# A table of band gaps for crystals of space group R3m

For 7 crystals of space group R3m we list here the band gaps, which were obtained from calculations with PBE, carried out in GPAW. All structures had first been relaxed with PBEsol, and the present calculations were carried out on these relaxed structures. Unlike the other columns, the mean atomic mass requires no calculation of this kind, since it is fixed by the formula alone.

```
crystal      mean atomic mass (u)  band gap (eV)
CaInSb                      92.22           0.00
HfWSiC                     100.61           0.00
GeSe                        75.80           0.27
CaScTlN2                    63.49           1.85
CaTi2PbO6                   43.90           2.41
CaHf2PbO6                   70.03           3.72
MgZnAl3GaO8                 26.31           3.99
```

- The 3 crystals that contain oxygen have a mean band gap of 3.37 eV, whereas the others average 0.53 eV.
- The mean atomic mass and the band gap tend to run in opposite directions: where the mean atomic mass is higher, the band gap is mostly smaller.
- The tendency does not hold everywhere. Compared with CaScTlN2, CaHf2PbO6 has the higher mean atomic mass (70.03 u against 63.49 u) but a band gap that is larger, 3.72 eV against 1.85 eV.

It is well established that PBE tends to give band gaps smaller than those found by measurement.